Computed volume per atom and density for crystals of space group R-3m that contain caesium

Calculations with PBE in the unnamed code supply the volume per atom and density of 12 crystals of space group R-3m that contain caesium, which the following table sets side by side. One column, the mean atomic mass, stands apart: the formula determines it, not the calculations. PBE usually gives volumes slightly larger than measured ones, and so densities that are slightly too low.

| crystal | mean atomic mass (u) | volume per atom (Å³) | density (g/cm³) |
|---|---|---|---|
| CsTa | 156.9 | 29.73 | 8.77 |
| Cs2Mo2PbO8 | 61.0 | 20.16 | 5.02 |
| CsB3H2 | 27.9 | 13.30 | 3.48 |
| Cs2In | 126.9 | 76.94 | 2.74 |
| CsLaGe | 114.8 | 45.78 | 4.17 |
| CsSn2 | 123.4 | 45.34 | 4.52 |
| CsBr2 | 97.6 | 50.38 | 3.22 |
| CsSc | 88.9 | 40.51 | 3.65 |
| Cs2Cl | 100.4 | 56.65 | 2.94 |
| Cs | 132.9 | 116.96 | 1.89 |
| CsAs3 | 89.4 | 54.22 | 2.74 |
| CsOs | 161.6 | 25.23 | 10.63 |

Cs has the largest volume per atom in the table, 116.96 Å³, while CsB3H2 has the smallest, 13.30 Å³. The table shows an opposing tendency: a higher density usually goes with a smaller volume per atom. Compare CsTa with CsB3H2. The density is higher for CsTa, 8.77 g/cm³ against 3.48 g/cm³, and still the volume per atom of CsTa is larger: 29.73 Å³ against 13.30 Å³. The larger volume per atom of CsTa would by itself lower its density, but its atoms weigh more on average: 156.9 u against 27.9 u for CsB3H2. Since density is mean atomic mass over volume per atom, the heavier atoms make CsTa the denser of the two.